### Outward shift of the neighbours and defect formation energy across point defects in crystals that contain gold

I calculated the outward shift of the neighbours and defect formation energy for 13 point defects in crystals that contain gold with PET-OMAD-S, using UPET, and put the results in the table below.

```
crystal      crystal structure                                                                   defect  mean outward shift of neighbours (Å)  defect formation energy (eV)
ScAuGe                  P6_3mc                                             Au vacancy, cell of 35 atoms                                 −0.17                          1.24
CuAgAu3Sn3                  Pm                               Au vacancy (site 2 of 3), cell of 31 atoms                                 −0.16                          0.56
AuSn                 NiAs type                                             Au vacancy, cell of 31 atoms                                 −0.11                          0.67
InAuPd3Sn                 P3m1                                             In vacancy, cell of 35 atoms                                 −0.04                          1.74
Na2Au2GePb                  Cm                               Na vacancy (site 2 of 2), cell of 23 atoms                                 −0.02                          1.33
Li2GaAu                  F-43m              Au-on-Li antisite (next to 4 Ga and 4 Li), cell of 32 atoms                                  0.00                          0.32
LaCuAuGe2                I-4m2                                      Au-on-La antisite, cell of 25 atoms                                  0.00                          4.05
Cu8Ag3AuSn4                 Cm  Au-on-Ag antisite (next to 2 Ag, 1 Au, 5 Cu and 4 Sn), cell of 32 atoms                                  0.01                         −0.17
Al5AuW2                 P4/mmm               Al-on-W antisite (next to 8 Al and 4 Au), cell of 32 atoms                                  0.01                         −0.42
Zr3Au                    Pm-3n                                             Au vacancy, cell of 31 atoms                                  0.02                          2.38
Au2Bi              cubic Laves                                      Bi-on-Au antisite, cell of 24 atoms                                  0.07                          0.66
AlAuSb4O12                P2/m                               Sb vacancy (site 1 of 2), cell of 35 atoms                                  0.09                          5.04
ZnAu                 NiAs type                                      Au-on-Zn antisite, cell of 32 atoms                                  0.13                          0.46
```

Of all the crystals listed, the Au-on-Zn antisite in ZnAu has the largest outward shift of the neighbours and the Au vacancy in ScAuGe the smallest outward shift of the neighbours: 0.13 Å and −0.17 Å, respectively. Comparing the outward shift of the neighbours with the defect formation energy across the table, there is no clear pattern. The defects are neutral, and their energies refer to atoms exchanged with the pure elements.